## Elemental crystals: elastic constant C13 and shear modulus

For 7 elemental crystals, the elastic constant C13 and shear modulus were calculated with optB86b-vdW using VASP 6.6.1, and the results are given below.

| crystal | structure | C13 (GPa) | shear modulus (GPa) |
|---|---|---|---|
| Ge | P6_3/mmc | 24.9 | 40.71 |
| Si | I4/mmm | 43.5 | 45.54 |
| Pd | hcp | 133.7 | 39.40 |
| Sn | P6_3/mmc | 18.3 | 21.34 |
| Ru | hcp | 186.2 | 207.57 |
| Ge | I4/mmm | 32.4 | 29.40 |
| Os | hcp | 234.9 | 265.50 |

Crystals with a higher elastic constant C13 mostly had a higher shear modulus as well. Against this tendency, the shear modulus of Pd (39.40 GPa) was lower than that of Ge (P6_3/mmc) (40.71 GPa), even though its elastic constant C13 was higher (133.7 GPa against 24.9 GPa).